### Computed volume per atom and net spin moment per atom for crystals that contain fluorine

The table below lists the volume per atom and net spin moment per atom of 7 crystals that contain fluorine. All values were calculated with PBEsol in GPAW.

```
crystal        structure  volume per atom (Å³)  net moment per atom (μB)
Na4AlGaNi2F14       C2/m                 12.11                      0.18
CoF2            P4_2/mnm                 11.42                      0.00
CuF2              rutile                 11.19                      0.00
K2IrF6             P-3m1                 14.63                      0.11
VZnF5               C2/c                 12.46                      0.29
BaMnAsF           P4/nmm                 20.52                      0.00
Rb3RuF6           I4/mmm                 19.84                      0.10
```

The volume per atom ranged from 11.19 Å³ for CuF2 to 20.52 Å³ for BaMnAsF. No clear relation between the net spin moment per atom and the volume per atom was evident in this table.